## Calculated distance to the site's neighbours and change in volume per atom of point defects in crystals that contain nickel

Using SevenNet 0.13.0 with SevenNet-l3i5, the distance to the site's neighbours and change in volume per atom were computed for 10 point defects in crystals that contain nickel. The table below summarises the results.

| crystal | crystal structure | defect | mean distance to neighbours (Å) | change in volume (%) |
|---|---|---|---|---|
| NiAg | R-3m | Zn-doped, cell of 32 atoms | 2.6911 | -1.02 |
| CoNi3Si2 | Pmc2_1 | Sb-doped, cell of 24 atoms | 2.5280 | 3.85 |
| Al5Ni2 | P6_3/mmc | Co-doped, cell of 28 atoms | 2.4329 | -0.34 |
| La3Ni2O6 | I4/mmm | F-doped, cell of 33 atoms | 2.5030 | -0.87 |
| TiNiBi2S6 | R3 | Pb-doped, cell of 40 atoms | 2.9386 | -0.24 |
| MnFeCoNi5 | P4/mmm | Zn-doped, cell of 32 atoms | 2.5265 | -0.24 |
| Al3CoNi | R3m | 25% Zn | 2.6769 | 2.58 |
| FeNi3 | Cmmm | 4.17% Cu | 2.5186 | 0.89 |
| Fe2Ni | CdI2 type | Mo-doped, cell of 27 atoms | 2.4936 | -0.46 |
| FeNi3B4 | Pm | Mo-doped, cell of 32 atoms | 2.2641 | 2.47 |

Of the crystals in the table, Pb-doped TiNiBi2S6 had the largest distance to the site's neighbours, at 2.9386 Å, and Mo-doped FeNi3B4 the smallest, at 2.2641 Å. Across these crystals, the distance to the site's neighbours varied without any evident pattern with respect to the change in volume per atom. A mean distance to the site's neighbours of 2.4507 Å was found for the 4 crystals that contain iron, against 2.6284 Å for the rest.